# Films that contain bromine: electron affinity, mean nearest-neighbour distance, surface energy and band gap

In this exercise we look at 14 films that contain bromine. Their electron affinity, mean nearest-neighbour distance, surface energy and band gap were calculated with PBE, using VASP, and are listed in the table.

| crystal | crystal structure | film | electron affinity (eV) | mean nearest-neighbour distance (Å) | surface energy (J/m²) | band gap (eV) |
|---|---|---|---|---|---|---|
| LaSeBr(010) | Pnma | 6.8 Å | 4.2 | 2.93 | 0.14 | 1.7 |
| Li4BrCl3(11-20) | R-3m | 9.3 Å | 1.8 | 2.47 | 0.28 | 4.6 |
| Mg4PBr5(10-10) | P-62m | 6.8 Å | 3.3 | 2.54 | 0.09 | 2.5 |
| NaAg4Br5(100) | C2/m | 17.9 Å | 5.3 | 2.79 | 0.15 | 0.7 |
| Cd3Br4F2(100) | I4/mmm | 12.2 Å | 5.2 | 2.44 | 0.10 | 1.8 |
| NaBr(001) | rock salt | 15.1 Å | 2.2 | 2.98 | 0.12 | 4.2 |
| CsLiBr2(100) | P4/nmm | 13.1 Å | 1.7 | 2.82 | 0.14 | 4.2 |
| RbBr(110) | rock salt | 12.4 Å | 1.8 | 3.43 | 0.19 | 3.7 |
| Sr2IBrCl2(11-20) | R3m | 9.6 Å | 2.8 | 2.95 | 0.16 | 3.8 |
| Rb2BrCl(110) | P4/mmm | 8.7 Å | 1.5 | 3.47 | 0.15 | 3.8 |
| Li2AgBr3(010) | C2/m | 18.0 Å | 3.3 | 2.69 | 0.20 | 2.5 |
| K2BrCl(110) | P4/mmm | 13.1 Å | 1.5 | 3.22 | 0.10 | 4.6 |
| MoSBr(001) | F-43m | 15.1 Å | 4.4 | 2.48 | 0.25 | 0.5 |
| TiBrCl(100) | P4/nmm | 4.6 Å | 3.2 | 2.57 | 0.14 | 0.3 |

On the whole, the band gap is smaller where the electron affinity is larger. Compare Cd3Br4F2(100) with TiBrCl(100). The electron affinity of Cd3Br4F2(100) is larger (5.2 eV against 3.2 eV), while its band gap is larger (1.8 eV against 0.3 eV). Likewise, Li4BrCl3(11-20) does not fit the pattern when set beside Rb2BrCl(110). Its electron affinity is larger (1.8 eV against 1.5 eV), yet the band gap of Li4BrCl3(11-20) is larger than that of Rb2BrCl(110), 4.6 eV against 3.8 eV.